## Comparing formation energy, bulk modulus and Young's modulus across crystals of space group I4_1/amd

I calculated the formation energy, bulk modulus and Young's modulus of 12 crystals of space group I4_1/amd with MACE-MPA-0. The program used was MACE 0.3.16. The results are collected in the table.

| crystal | formation energy (eV/atom) | bulk modulus (GPa) | Young's modulus (GPa) |
|---|---|---|---|
| ZnAu2O4 | -0.53 | 61 | 63.8 |
| TiCO4 | -2.10 | 187 | 267.7 |
| FeCu | 0.16 | 150 | 148.2 |
| ScAlAs2 | -0.70 | 79 | 90.9 |
| SrSi2 | -0.36 | 58 | 81.9 |
| HfO2 | -3.73 | 165 | 125.2 |
| SiO2 | -2.72 | 221 | 354.6 |
| Hf2VRh | -0.44 | 134 | 146.6 |
| Al2CoRu | -0.63 | 186 | 289.4 |
| CaZnO2 | -2.24 | 122 | 155.7 |
| TaAlO4 | -3.00 | 236 | 193.6 |
| CoPdSi4 | -0.33 | 156 | 55.5 |

- The table spans values of the Young's modulus from 55.5 GPa to 354.6 GPa. The top value is found for SiO2. The bottom value is found for CoPdSi4.
- In most cases, a higher bulk modulus goes with a higher Young's modulus.
- Comparing HfO2 and CaZnO2 shows an exception. The bulk modulus is higher for HfO2 (165 GPa) than for CaZnO2 (122 GPa). The Young's modulus, however, is lower for HfO2 (125.2 GPa) than for CaZnO2 (155.7 GPa).